**The minimum direct gap, density and mean nearest-neighbour distance of crystals of three elements**

Calculations with VASP at the r2SCAN level furnish the minimum direct gap, density and mean nearest-neighbour distance of the 17 crystals of three elements collected in the following table. It should be borne in mind that the mean atomic mass follows from the formula rather than from the calculations.

```
crystal	structure	minimum direct gap (eV)	density (g/cm³)	mean nearest-neighbour distance (Å)	mean atomic mass (u)
Ca2MgS3	P-3m1	3.8	2.618	2.744	33
Ge2PbTe3	P-3m1	0.6	6.949	3.046	123
WMoO6	P4/nmm	0.5	5.540	1.810	47
ScBiO3	P6_3/mmc	2.0	6.566	2.238	60
Ga2In3P5	C2	1.5	4.539	2.422	64
GaBiO3	I4/mcm	2.0	9.378	2.064	65
BaSeO4	F-43m	4.1	4.213	1.901	47
AlGa5As6	Cm	1.1	5.014	2.451	69
BaTiO3	I4/m	3.0	5.073	1.978	47
CoSnO3	R-3	1.1	6.587	2.042	45
AlBAs2	Cm	0.8	4.272	2.196	47
Cs2PdAs2	Cmcm	1.2	5.031	2.908	104
Al2GaN3	Imm2	3.8	4.270	1.896	28
HfSn3O8	Pmmm	2.4	7.500	2.068	55
Cs2TeCl6	Fm-3m	3.1	3.424	2.816	67
HfSiO4	I4_1/amd	6.4	7.012	1.704	45
GaAuS2	R-3m	1.8	6.820	2.329	83
```

The mean nearest-neighbour distance ranges from 1.704 Å for HfSiO4 to 3.046 Å for Ge2PbTe3. In most cases, the crystal with the higher mean atomic mass of a given pair is also the one with the larger mean nearest-neighbour distance. Compare GaBiO3 with Ca2MgS3. With 65 u against 33 u, GaBiO3 has a higher mean atomic mass, yet its mean nearest-neighbour distance of 2.064 Å is smaller than the 2.744 Å of Ca2MgS3.